Below are 15 crystals of four elements with their maximum zone-centre phonon frequency without LO shift, mean nearest-neighbour distance, elastic constant C33 and elastic constant C12, calculated with PBE+D3(BJ) using VASP.

```
crystal     structure  max. phonon at Γ, no LO shift (cm⁻¹)  mean nearest-neighbour distance (Å)  C33 (GPa)  C12 (GPa)
LaYGeI2           R3m                                   200                               3.0569         34         18
Bi2TeSeS          R3m                                   205                               2.8957         45         23
As2Te2ICl        P3m1                                   241                               2.8225         36         22
BiPTe2Se          R3m                                   263                               2.8655         52         20
Sc2Te2ICl        P3m1                                   281                               2.8022         30         17
ZrHfSe3S         P3m1                                   314                               2.6322         47         24
HfTaSe3S         P3m1                                   336                               2.5865         54         24
TaWSe3S          P3m1                                   398                               2.5235         70         51
Bi2IBrO2         P4mm                                   441                               2.6556         29         49
MgAl2Se2S2       R-3m                                   576                               2.3020         53         35
LuScBr2O2        P4mm                                   582                               2.4306         32         42
InBAsN          P-6m2                                   723                               2.0134         21        148
AlBAsN          P-6m2                                   947                               1.8782         37        144
AlBPN           P-6m2                                  1022                               1.8249         38        161
CaMgHN         I4_1md                                  1098                               2.1978        103         39
```

The mean nearest-neighbour distance and the elastic constant C33 show no clear relation in this table. In the table, 4 crystals contain iodine. Their mean elastic constant C33 is 32 GPa, compared with 50 GPa for the rest.

Whether every one of these crystals can actually be made is beyond what these calculations show. Some exist only on paper.